Table of Poisson's ratio, shear modulus and maximum zone-centre phonon frequency without LO shift for crystals of space group P-4m2 that contain oxygen

We use MACE 0.3.16 to calculate, with MACE-MPA-0, the Poisson's ratio, shear modulus and maximum zone-centre phonon frequency without LO shift of 10 crystals of space group P-4m2 that contain oxygen. The table collects the results.

| crystal | Poisson's ratio | shear modulus (GPa) | max. phonon at Γ, no LO shift (cm⁻¹) |
|---|---|---|---|
| Al2CO | 0.2733 | 93 | 773.79 |
| Cs2K3AgTeO2 | 0.2927 | 10 | 502.75 |
| Cs2K3NaTeO2 | 0.3091 | 8 | 434.45 |
| Cs2K3CuTeO2 | 0.3120 | 9 | 599.61 |
| Mg3CdO4 | 0.3344 | 38 | 578.58 |
| Zn2SeO | 0.3438 | 28 | 380.96 |
| ZrHfGe2O8 | 0.3441 | 58 | 699.87 |
| MgCuO2 | 0.3665 | 35 | 529.18 |
| Zn3CdO4 | 0.3712 | 32 | 509.91 |
| ZrHfSn2O8 | 0.4028 | 32 | 631.74 |

The maximum zone-centre phonon frequency without LO shift and the shear modulus mostly go up together in this table. Compare Cs2K3CuTeO2 and Zn3CdO4. The maximum zone-centre phonon frequency without LO shift of Cs2K3CuTeO2 is higher, 599.61 cm⁻¹ against 509.91 cm⁻¹, but its shear modulus is lower: 9 GPa against 32 GPa. Another exception appears when we compare ZrHfSn2O8 with Mg3CdO4. Although ZrHfSn2O8 shows the higher maximum zone-centre phonon frequency without LO shift (631.74 cm⁻¹ against 578.58 cm⁻¹ for Mg3CdO4), its shear modulus is lower, with 32 GPa against 38 GPa. The maximum zone-centre phonon frequency without LO shift is highest for Al2CO and lowest for Zn2SeO: 773.79 cm⁻¹ against 380.96 cm⁻¹.